We calculated the distance to the site's neighbours and change in volume per atom of 7 scandium-doped crystals that contain oxygen with r2SCAN, using the unnamed plane-wave code. The results are shown in the table below.

```json
[
  {"crystal": "WO3", "crystal structure": "P4/ncc", "defect": "Sc-doped, cell of 32 atoms", "mean distance to neighbours (Å)": 2.03, "change in volume (%)": 5.894},
  {"crystal": "Ta3NbO8", "crystal structure": "P4/mmm", "defect": "Sc-doped, cell of 48 atoms", "mean distance to neighbours (Å)": 2.21, "change in volume (%)": -0.084},
  {"crystal": "BaTiO3", "crystal structure": "P4mm", "defect": "Sc-doped, cell of 40 atoms", "mean distance to neighbours (Å)": 2.11, "change in volume (%)": 1.250},
  {"crystal": "CaCu2O3", "crystal structure": "Pmmn", "defect": "Sc-doped, cell of 48 atoms", "mean distance to neighbours (Å)": 2.15, "change in volume (%)": -1.534},
  {"crystal": "Sr3Ti2O7", "crystal structure": "I4/mmm", "defect": "Sc-doped, cell of 48 atoms", "mean distance to neighbours (Å)": 2.05, "change in volume (%)": 1.520},
  {"crystal": "IrO2", "crystal structure": "P4_2/mnm", "defect": "Sc-doped, cell of 24 atoms", "mean distance to neighbours (Å)": 2.05, "change in volume (%)": 1.564},
  {"crystal": "Ba2ZrHfO6", "crystal structure": "P4/mmm", "defect": "Sc-doped, cell of 40 atoms", "mean distance to neighbours (Å)": 2.12, "change in volume (%)": 0.174}
]
```

As a rule, crystals with a larger distance to the site's neighbours have a smaller change in volume per atom, though the rule does not hold in every case. Sc-doped Ta3NbO8 does not follow this pattern. Its distance to the site's neighbours of 2.21 Å is larger than the 2.15 Å of Sc-doped CaCu2O3, yet its change in volume per atom, -0.084 %, is larger than that of Sc-doped CaCu2O3 (-1.534 %). The crystal with the largest change in volume per atom is Sc-doped WO3 (5.894 %), and the one with the smallest change in volume per atom is Sc-doped CaCu2O3 (-1.534 %).